### Films with (11-20) faces: minimum direct gap, ionisation energy and electron affinity

This page gathers minimum direct gap, ionisation energy and electron affinity for 6 films with (11-20) faces. None of these numbers are measured. They come from r2SCAN+D3(BJ) calculations run in the unnamed plane-wave code. Before running these calculations, we relaxed all structures with r2SCAN.

```
crystal             crystal structure    film  minimum direct gap (eV)  ionisation energy (eV)  electron affinity (eV)
CdSnO3(11-20)                     R-3  11.0 Å                    1.613                   7.046                    5.43
In3AsP2(11-20)                   P3m1   8.5 Å                    1.457                   5.347                    3.89
Zn2Cd3Se2S3(11-20)                R3m   6.1 Å                    2.211                   6.035                    3.82
LuGaO3(11-20)                     R3c   8.1 Å                    3.097                   6.654                    3.56
ZnCdTe2(11-20)                   P3m1  11.0 Å                    2.055                   5.538                    3.48
Zn5Te4Se(11-20)                   R3m   4.2 Å                    2.880                   5.693                    2.81
```

Crystals with a larger electron affinity tend to have a smaller minimum direct gap, though not in every case. Not every pair follows this. For CdSnO3(11-20) the electron affinity is 5.43 eV and the minimum direct gap is 1.613 eV. For In3AsP2(11-20) they are 3.89 eV and 1.457 eV. So the larger electron affinity here comes with the larger minimum direct gap. The minimum direct gap ranges from 1.457 eV for In3AsP2(11-20) up to 3.097 eV for LuGaO3(11-20). The electron affinity of In3AsP2(11-20) (3.89 eV) is very close to that of Zn2Cd3Se2S3(11-20) (3.82 eV). Their minimum direct gap, 1.457 eV and 2.211 eV, is clearly different.